Computed mean nearest-neighbour distance, effective electron mass and density of crystals of space group C2/c

For 8 crystals of space group C2/c, the mean nearest-neighbour distance, effective electron mass and density given here were computed with r2SCAN, using VASP.

| crystal | mean nearest-neighbour distance (Å) | electron mass (mₑ) | density (g/cm³) |
|---|---|---|---|
| YSc2In2N5 | 2.264 | 0.71 | 6.297 |
| Sc2Al2InN5 | 2.097 | 0.48 | 5.194 |
| NaMgGaO3 | 1.932 | 0.35 | 3.968 |
| Li2PbO2 | 1.909 | 0.66 | 5.886 |
| NaMgAlO3 | 1.878 | 0.37 | 3.009 |
| Y2Ge2O7 | 1.841 | 0.45 | 4.673 |
| GeO2 | 1.733 | 0.45 | 3.772 |
| NaMgBO3 | 1.678 | 0.47 | 2.986 |

The largest mean nearest-neighbour distance in the set belongs to YSc2In2N5 (2.264 Å), and the smallest belongs to NaMgBO3 (1.678 Å). The mean nearest-neighbour distance and the density move largely in step, and a higher density is found mostly among the crystals whose mean nearest-neighbour distance is larger. Compare Sc2Al2InN5 with Li2PbO2. The former has the larger mean nearest-neighbour distance, 2.097 Å against 1.909 Å, but its density is lower, 5.194 g/cm³ against 5.886 g/cm³. In the sequence NaMgBO3 1.678 Å, NaMgAlO3 1.878 Å, NaMgGaO3 1.932 Å, only one element changes, descending its group, and the mean nearest-neighbour distance goes up each time.